## Computed density and volume per atom of crystals of space group P-43m

Using PBE in VASP, we computed the density and volume per atom of 10 crystals of space group P-43m. The table summarizes these results. The mean atomic mass column requires no calculation. The formula alone determines it.

| crystal | density (g/cm³) | volume per atom (Å³) | mean atomic mass (u) |
|---|---|---|---|
| Si7Ge | 2.689 | 20.8 | 34 |
| Mg4Se | 2.196 | 26.6 | 35 |
| TaSiO4 | 6.387 | 11.8 | 46 |
| Zn4S | 5.256 | 18.6 | 59 |
| Ti3As4 | 4.170 | 25.2 | 63 |
| Al3GaSb4 | 4.379 | 30.2 | 80 |
| Mg3CdTe4 | 4.139 | 34.9 | 87 |
| AlSn4 | 5.526 | 30.2 | 100 |
| HgSe4 | 6.431 | 26.7 | 103 |
| PdTe5 | 5.052 | 40.8 | 124 |

PdTe5 has the largest volume per atom in the table, at 40.8 Å³. TaSiO4 has the smallest, at 11.8 Å³. Crystals with a higher mean atomic mass tend to have a larger volume per atom. The trend is not strict. TaSiO4 and Si7Ge run against this trend. TaSiO4 has the higher mean atomic mass (46 u against 34 u). Yet its volume per atom is smaller (11.8 Å³ against 20.8 Å³).